**Calculated values for crystals that contain tungsten, Fermi velocity and formation energy**

Using optB86b-vdW in VASP 6.6.1, we computed the Fermi velocity and formation energy of 10 crystals that contain tungsten. The table summarizes what came out.

```
crystal         mean Fermi velocity (×10⁵ m/s)  formation energy (eV/atom)
WMoN2 (Pmm2)                              5.22                       -0.43
AlWCN (P3m1)                              3.94                       -0.33
TaWC2 (P4/mmm)                            8.21                       -0.23
VWC2 (Pmm2)                               2.89                       -0.18
TaWMo2 (P2/m)                             7.47                       -0.09
AlCoCuW (P4mm)                            3.53                        0.03
WGe2 (I4/mmm)                             4.60                        0.05
NiW (P4/mmm)                              4.21                        0.06
CoW2 (Fmmm)                               4.66                        0.07
AlW (Cmme)                                4.76                        0.10
```

The formation energy spans a range from -0.43 eV/atom for WMoN2 up to 0.10 eV/atom for AlW. There is no clear connection here between Fermi velocity and formation energy. Averaged over the 3 crystals that contain carbon, the formation energy is -0.25 eV/atom, compared with -0.03 eV/atom for the remaining crystals.